We collect here the formation energy and minimum direct gap of 15 crystals of two elements. r2SCAN calculations in VASP provide every value.

| crystal | formation energy (eV/atom) | minimum direct gap (eV) |
|---|---|---|
| HfO2 (rutile) | -3.89 | 4.469 |
| AlF3 (ReO3 type) | -3.89 | 9.534 |
| Al2O3 (C2/m) | -3.35 | 5.875 |
| AlO (I4/mmm) | -2.59 | 3.566 |
| ZnO (wurtzite) | -1.66 | 1.224 |
| AlCl3 (R-3c) | -1.62 | 4.130 |
| BeS (wurtzite) | -1.22 | 5.656 |
| TiSe2 (Pbcn) | -1.19 | 0.285 |
| NaS (P6_3/mmc) | -1.03 | 1.652 |
| Mg3P2 (Ia-3) | -0.82 | 1.967 |
| AlP (P4_2/mnm) | -0.68 | 2.210 |
| PbTe (rock salt) | -0.52 | 1.089 |
| Au2O3 (Fdd2) | -0.17 | 1.512 |
| SiTe2 (I-42d) | -0.09 | 1.793 |
| HgN2 (C2/m) | 0.06 | 1.189 |

The minimum direct gap ranges from 0.285 eV for TiSe2 to 9.534 eV for AlF3. As a rule, the crystals with the higher formation energy show the smaller minimum direct gap. Compare SiTe2 with TiSe2: the formation energy of SiTe2, -0.09 eV/atom, exceeds that of TiSe2, -1.19 eV/atom, yet the minimum direct gap of SiTe2, 1.793 eV, is larger than the 0.285 eV of TiSe2. A mean minimum direct gap of 5.063 eV characterizes the 5 crystals that contain aluminium, while the remaining crystals average 2.084 eV.